**Crystals that contain lanthanum and their computed density, volume per atom and Poisson's ratio**

This table covers 6 crystals that contain lanthanum. The columns give density, volume per atom and Poisson's ratio, calculated with PBE+D3 using CP2K 2026.2.

| crystal | density (g/cm³) | volume per atom (Å³) | Poisson's ratio |
|---|---|---|---|
| NaLaPI (P4/mmm) | 4.5 | 29.430 | 0.256 |
| LaSn3 (Cu3Au type) | 7.4 | 27.784 | 0.292 |
| LaIn3 (Cu3Au type) | 7.5 | 26.837 | 0.261 |
| LaHg (CsCl type) | 9.7 | 29.028 | 0.344 |
| LaBi3 (Cu3Au type) | 10.2 | 31.255 | 0.418 |
| LaPb3 (Cu3Au type) | 10.5 | 30.011 | 0.318 |

As a tendency, a higher Poisson's ratio goes with a higher density. The tendency does not hold for LaSn3 and LaIn3. LaSn3 has a higher Poisson's ratio (0.292 vs. 0.261). Its density is nonetheless lower (7.4 g/cm³ vs. 7.5 g/cm³). The Poisson's ratio hardly separates NaLaPI (0.256) from LaIn3 (0.261). The density does, at 4.5 g/cm³ and 7.5 g/cm³. LaBi3 has the highest Poisson's ratio in the table, at 0.418. NaLaPI has the lowest, at 0.256.